### Point defects in crystals that contain oxygen: change in volume per atom and distance to the site's neighbours

The table lists the change in volume per atom and distance to the site's neighbours of 7 point defects in crystals that contain oxygen. All values were calculated with PET-MAD-S 1.6 in UPET 0.3.1.

| crystal | crystal structure | defect | change in volume (%) | mean distance to neighbours (Å) |
|---|---|---|---|---|
| SiO2 | Ibam | 4.17% Se | 7.97 | 2.22 |
| BaZrO3 | I4/mcm | 8.33% Cl | 5.54 | 2.46 |
| MgZnO2 | P3m1 | 8.33% F | 1.82 | 2.15 |
| GePbO4 | Cmmm | Bi-doped, cell of 24 atoms | 0.42 | 2.14 |
| GaBiTeO6 | P312 | Zn-doped, cell of 54 atoms | 0.00 | 2.07 |
| WMoO6 | Cmcm | V-doped, cell of 32 atoms | -0.52 | 1.82 |
| SrTiO3 | cubic perovskite | Cd-doped, cell of 40 atoms | -0.66 | 2.74 |

For these crystals, the change in volume per atom does not follow the distance to the site's neighbours in any clear way. The largest distance to the site's neighbours belongs to Cd-doped SrTiO3, with 2.74 Å. The smallest distance to the site's neighbours belongs to V-doped WMoO6, with 1.82 Å.